Each row of the table is one of 10 crystals of the CsCl type. The lattice parameter a, elastic constant C11, formation energy and maximum zone-centre phonon frequency without LO shift are given for each. The calculations used r2SCAN and were run in VASP.

| crystal | a (Å) | C11 (GPa) | formation energy (eV/atom) | max. phonon at Γ, no LO shift (cm⁻¹) |
|---|---|---|---|---|
| KBr | 3.9750 | 45.8 | -2.027 | 93.26 |
| InAg | 3.4582 | 54.2 | 0.052 | 97.59 |
| MgAg | 3.2996 | 91.3 | -0.221 | 207.42 |
| InPd | 3.2730 | 153.8 | -0.557 | 140.96 |
| ThAs | 3.6509 | 166.7 | -1.257 | 132.68 |
| MnNi | 2.9188 | 185.6 | -0.310 | 258.14 |
| CuPd | 2.9837 | 198.7 | -0.129 | 215.14 |
| MnSi | 2.7665 | 392.8 | -0.116 | 372.29 |
| TiRu | 3.0696 | 456.5 | -0.847 | 230.43 |
| FeSi | 2.7281 | 492.3 | -0.276 | 340.01 |

- Now compare maximum zone-centre phonon frequency without LO shift and elastic constant C11. Crystals with a higher maximum zone-centre phonon frequency without LO shift mostly have a higher elastic constant C11 as well. This is a tendency, not a strict rule.
- Not every pair follows the trend. For MgAg the maximum zone-centre phonon frequency without LO shift is 207.42 cm⁻¹ and the elastic constant C11 is 91.3 GPa. For ThAs they are 132.68 cm⁻¹ and 166.7 GPa. So MgAg has the higher maximum zone-centre phonon frequency without LO shift, but its elastic constant C11 is lower.
- Which crystal has the highest elastic constant C11? It is FeSi, at 492.3 GPa. The lowest belongs to KBr, at 45.8 GPa.